For 7 crystals of space group Ama2, the volume per atom and density are given in the following table. The values were obtained from calculations with MACE-MPA-0 in MACE.

```
crystal	volume per atom (Å³)	density (g/cm³)
SiO2	15.902	2.09
Sr2SnS4	27.601	3.63
MgZnO2	12.813	3.94
GaInAg2S4	23.869	4.60
GaInAg2Se4	27.728	5.36
GaInAg2Te4	33.757	5.60
TaNbN2	10.910	11.49
```

No clear relation between volume per atom and density can be seen in this table. Density equals mean atomic mass divided by volume per atom. With the mass in u and the volume in Å³, a factor of 1.6605 converts the quotient to g/cm³. If only the 3 crystals that contain indium are considered, a mean volume per atom of 28.451 Å³ is obtained, compared with 16.806 Å³ for the remaining crystals. For GaInAg2Te4, the volume per atom is largest in the table, at 33.757 Å³. For TaNbN2, it is smallest, at 10.910 Å³. The series GaInAg2S4 23.869 Å³, GaInAg2Se4 27.728 Å³, GaInAg2Te4 33.757 Å³ shows what happens when one element is moved down its group of the periodic table: the volume per atom increases at every step.